Computed Poisson's ratio, bulk modulus and longitudinal speed of sound for crystals that contain sulfur

For 8 crystals that contain sulfur, the Poisson's ratio, bulk modulus and longitudinal speed of sound were calculated with CHGNet 0.3.0+D3(BJ) using the chgnet package and are given below.

```
crystal    structure  Poisson's ratio  bulk modulus (GPa)  longitudinal speed of sound (km/s)
Zn2SeS           R3m            0.418                  85                                 4.7
CdS      zinc blende            0.350                  60                                 4.3
ZnCdSeS         P3m1            0.391                  60                                 4.0
MgZnSeS         P3m1            0.414                  56                                 4.4
Hg2SeS           R3m            0.418                  53                                 2.9
Cd4Te3S        P-43m            0.486                  52                                 3.1
Cd4TeS3        P-43m            0.430                  52                                 3.5
Mg2SeS           R3m            0.446                  44                                 4.3
```

Crystals with a higher Poisson's ratio mostly have a lower bulk modulus. Zn2SeS does not follow this tendency: its Poisson's ratio is higher than that of CdS (0.418 compared with 0.350), yet its bulk modulus is higher (85 GPa compared with 60 GPa). Averaged over the 3 crystals that contain zinc, the bulk modulus is 67 GPa, compared with 52 GPa for the rest.